The maximum atomic spin moments in the following table are calculated values. They were obtained with PBE in Quantum ESPRESSO 7.5 for 9 crystals of space group R3. The column with the mean atomic mass was not calculated in the simulations but taken from the formula of each crystal.

| crystal | mean atomic mass (u) | max. spin moment of an atom (μB) |
|---|---|---|
| AlFe3O6 | 29.1 | 3.57 |
| Cr3FeO6 | 30.8 | 2.26 |
| SrMnFeAsO6 | 36.9 | 3.54 |
| Mn2CdSnO6 | 43.7 | 3.59 |
| SrMnFeBiO6 | 50.3 | 3.61 |
| Mn2BiSbO6 | 53.7 | 3.33 |
| GaFeBi2O6 | 64.0 | 3.65 |
| InFeBi2O6 | 68.5 | 3.67 |
| LaFeBi2O6 | 70.9 | 3.75 |

The mean atomic mass and the maximum atomic spin moment tend to move together in this table, although not every pair of crystals follows the pattern. Not every pair fits. Take Mn2BiSbO6 (mean atomic mass 53.7 u, maximum atomic spin moment 3.33 μB) and AlFe3O6 (mean atomic mass 29.1 u, maximum atomic spin moment 3.57 μB): Mn2BiSbO6 has the higher mean atomic mass, yet its maximum atomic spin moment is smaller. Of all crystals in the table, LaFeBi2O6 has the largest maximum atomic spin moment (3.75 μB), and Cr3FeO6 has the smallest maximum atomic spin moment (2.26 μB).